# Computed density and lattice parameter a for crystals of space group P-6 that contain phosphorus

Calculations with LDA in VASP have now been completed for 7 crystals of space group P-6 that contain phosphorus, and the table presents the resulting density and lattice parameter a. The column for mean atomic mass requires no calculation, since it is determined by the formula.

| crystal | mean atomic mass (u) | density (g/cm³) | a (Å) |
|---|---|---|---|
| Ti2Ru2AsP | 67.30 | 8.06 | 6.2201 |
| Hf2Ru2AsP | 110.84 | 12.28 | 6.3746 |
| Zr2Ru2AsP | 81.75 | 8.87 | 6.4188 |
| Sc2Ru2AsP | 66.32 | 7.37 | 6.4905 |
| Hf3Ru3BiP2 | 123.29 | 12.81 | 6.6113 |
| Hf3Ru3BiAsP | 128.17 | 12.97 | 6.6350 |
| Al3P3N8 | 20.42 | 3.20 | 7.7496 |

Among all entries, the density is highest for Hf3Ru3BiAsP, with 12.97 g/cm³, and lowest for Al3P3N8, with 3.20 g/cm³. The sequence of crystals is the same whether they are arranged by density or by mean atomic mass.